This entry records the maximum shift of a host atom, outward shift of the neighbours and defect formation energy of 15 point defects in crystals that contain silicon. The values came from PBEsol calculations run in GPAW.

\begin{tabular}{lrrrrr}
\hline
crystal & crystal structure & defect & max. shift of a host atom (Å) & mean outward shift of neighbours (Å) & defect formation energy (eV) \\
\hline
Si5C & Imm2 & C-on-Si antisite (next to 2 C), cell of 30 atoms & 0.4 & -0.346 & 2.5 \\
Si2GeSn & Pmm2 & Sn vacancy, +1.5\% biaxial strain in the (001) plane, cell of 31 atoms & 0.6 & -0.422 & 2.7 \\
Si3GeSn2N8 & Pm & N vacancy (site 1 of 8), cell of 27 atoms & 0.5 & -0.106 & 3.1 \\
Si3Ge & R3m & Si vacancy (next to 4 Si), cell of 27 atoms & 2.1 & -0.582 & 2.9 \\
Cs2SiAs2 & Ibam & Cs vacancy, cell of 29 atoms & 0.3 & -0.057 & 1.8 \\
ZrCuSiP & P4/nmm & P vacancy, cell of 31 atoms & 0.1 & -0.015 & 2.5 \\
Li2MgSi & P-43m & Mg vacancy (next to 8 Li, 2 Mg and 4 Si), cell of 31 atoms & 1.0 & -0.241 & 0.5 \\
Si5SnC6 & P3m1 & Si vacancy (site 2 of 5), cell of 47 atoms & 0.3 & 0.260 & 7.2 \\
Rh3Si2 & P-3m1 & Si-on-Rh antisite (11-fold site), cell of 30 atoms & 0.1 & -0.009 & 1.1 \\
Si4Ge3Sn & P3m1 & Si-on-Sn antisite, cell of 32 atoms & 0.2 & -0.156 & -0.4 \\
Ge2SiN4 & Imma & N vacancy (next to 2 Ge and 2 Si), cell of 27 atoms & 0.1 & 0.009 & 3.1 \\
SiGe2Sn & I-42d & Si vacancy, −3\% biaxial strain in the (001) plane, cell of 31 atoms & 0.5 & -0.493 & 1.5 \\
SiGe5Sn2 & P3m1 & Sn vacancy (next to 4 Ge), cell of 31 atoms & 0.6 & -0.530 & 2.0 \\
Ta2NbSi6 & C222 & Ta-on-Si antisite (next to 3 Nb, 9 Si and 2 Ta), cell of 36 atoms & 0.1 & 0.018 & 2.3 \\
Si7Ge3 & Imm2 & Ge-on-Si antisite (site 4 of 4), cell of 30 atoms & 0.0 & 0.040 & -0.1 \\
\hline
\end{tabular}

Crystals with a larger outward shift of the neighbours mostly had a smaller maximum shift of a host atom. Against this tendency, the maximum shift of a host atom of the Si vacancy in Si5SnC6 (0.3 Å) was larger than that of the P vacancy in ZrCuSiP (0.1 Å), even though the Si vacancy in Si5SnC6 had the larger outward shift of the neighbours (0.260 Å against -0.015 Å). The mean outward shift of the neighbours was -0.280 Å among the 8 crystals that contain germanium and -0.056 Å among the rest. Each defect was neutral, and its energy referred to exchange of atoms with the pure elements.